## Table of elastic constant C44, lattice parameter a, elastic constant C12 and formation energy for crystals with the Heusler structure

Listed below are 12 crystals with the Heusler structure. Their elastic constant C44, lattice parameter a, elastic constant C12 and formation energy were calculated in VASP 6.6.1 with PBE.

| crystal | C44 (GPa) | a (Å) | C12 (GPa) | formation energy (eV/atom) |
|---|---|---|---|---|
| AlFe2W | 130.5 | 5.853 | 227 | -0.2174 |
| TaWMo2 | 97.1 | 6.400 | 162 | -0.1353 |
| Zn2RhRu | 111.0 | 6.053 | 160 | -0.0624 |
| FeRu2Sn | 106.9 | 6.220 | 158 | 0.0030 |
| TiNbMo2 | 30.4 | 6.392 | 149 | -0.0895 |
| LiTaRu2 | 64.6 | 6.112 | 144 | -0.1840 |
| ScAg2Au | 61.0 | 6.668 | 104 | -0.3065 |
| ScAuHg2 | 45.9 | 6.887 | 87 | -0.3186 |
| MgScAg2 | 42.5 | 6.763 | 63 | -0.2904 |
| LiMg2Ga | 36.9 | 6.673 | 34 | -0.1822 |
| Li2LaSn | 27.4 | 7.030 | 22 | -0.4953 |
| RbKAu2 | 7.0 | 8.226 | 8 | -0.2755 |

On the whole, the higher the formation energy, the smaller the lattice parameter a. Against the trend, TiNbMo2 has a higher formation energy than AlFe2W, -0.0895 eV/atom against -0.2174 eV/atom, while its lattice parameter a of 6.392 Å is larger than the 5.853 Å of AlFe2W. FeRu2Sn tops the table in formation energy with 0.0030 eV/atom, and Li2LaSn comes last with -0.4953 eV/atom. The 3 crystals that contain ruthenium have a mean formation energy of -0.0811 eV/atom, the others -0.2567 eV/atom.